Calculated minimum direct gap and volume per atom of crystals that contain cadmium

The following values are calculated, not measured: minimum direct gap and volume per atom for 6 crystals that contain cadmium, obtained with r2SCANh in VASP. The mean atomic mass is not a result of the calculations. It follows directly from the formula.

| crystal | structure | minimum direct gap (eV) | mean atomic mass (u) | volume per atom (Å³) |
|---|---|---|---|---|
| Li2CdSnS4 | I-42m | 3.055 | 46.66 | 22.56 |
| Mg3CdTe4 | P-43m | 2.903 | 86.97 | 33.89 |
| Li2CdSiTe4 | I-42m | 2.195 | 83.10 | 30.38 |
| CdCu2SiTe4 | I-42m | 1.317 | 97.25 | 27.90 |
| CdCu2SnS4 | I-42m | 1.015 | 60.81 | 21.17 |
| CdAu2SiTe4 | I-42m | 0.402 | 130.60 | 30.51 |

The largest volume per atom in the table belongs to Mg3CdTe4 (33.89 Å³), and the smallest to CdCu2SnS4 (21.17 Å³). Crystals with a larger volume per atom tend to have a higher mean atomic mass as well, although the trend is not strict.

Compare Li2CdSnS4 with CdCu2SnS4. The volume per atom is 22.56 Å³ for Li2CdSnS4 and 21.17 Å³ for CdCu2SnS4, so it is larger for Li2CdSnS4, yet the mean atomic mass of Li2CdSnS4, 46.66 u, is lower than the 60.81 u of CdCu2SnS4. With volumes per atom of 30.38 Å³ and 30.51 Å³, Li2CdSiTe4 and CdAu2SiTe4 hardly differ in this respect, whereas their mean atomic masses of 83.10 u and 130.60 u do.